Mean nearest-neighbour distance, density and band gap in a set of crystals of space group P31m

The following table contains calculated values: the mean nearest-neighbour distance, density and band gap of 11 crystals of space group P31m, obtained with PBE in VASP. The mean atomic mass is included for reference. It is derived from the formula, not from the calculations.

| crystal | mean nearest-neighbour distance (Å) | density (g/cm³) | band gap (eV) | mean atomic mass (u) |
|---|---|---|---|---|
| B6P5N | 1.8043 | 3.0 | 0.878 | 19.5 |
| Mg6Te5Se | 2.7268 | 3.6 | 2.250 | 71.9 |
| ZnBe5O6 | 1.6802 | 3.7 | 4.905 | 17.2 |
| AlGa2In3P6 | 2.4331 | 4.1 | 0.848 | 58.1 |
| Al3In3Sb2As3P | 2.5406 | 4.6 | 0.328 | 77.1 |
| TaSi5C6 | 1.9013 | 4.9 | 0.000 | 32.8 |
| Ta2NbSi9C12 | 1.9257 | 5.1 | 0.000 | 35.5 |
| Hg6Te3SeS2 | 2.6906 | 7.4 | 0.000 | 144.1 |
| Lu2YBi3O9 | 2.3031 | 9.3 | 2.113 | 80.7 |
| TiWN | 2.0815 | 11.1 | 0.000 | 81.9 |
| PdReAs | 2.4562 | 13.1 | 0.000 | 122.5 |

The density is highest for PdReAs, at 13.1 g/cm³, and lowest for B6P5N, at 3.0 g/cm³. In general, a higher mean atomic mass goes together with a higher density.

Not every pair follows this pattern. For Mg6Te5Se the mean atomic mass is 71.9 u and for TaSi5C6 it is 32.8 u, so Mg6Te5Se has the higher mean atomic mass, yet the density of Mg6Te5Se, 3.6 g/cm³, is lower than the 4.9 g/cm³ of TaSi5C6. The lower density of Mg6Te5Se despite its heavier atoms is explained by its larger volume per atom, 33.075 Å³ compared with 11.092 Å³ for TaSi5C6. Volumes calculated with PBE are usually slightly larger than measured ones, so the densities come out slightly too low. It should be kept in mind that such calculations do not establish whether every one of these crystals can be made. Some are known only on paper.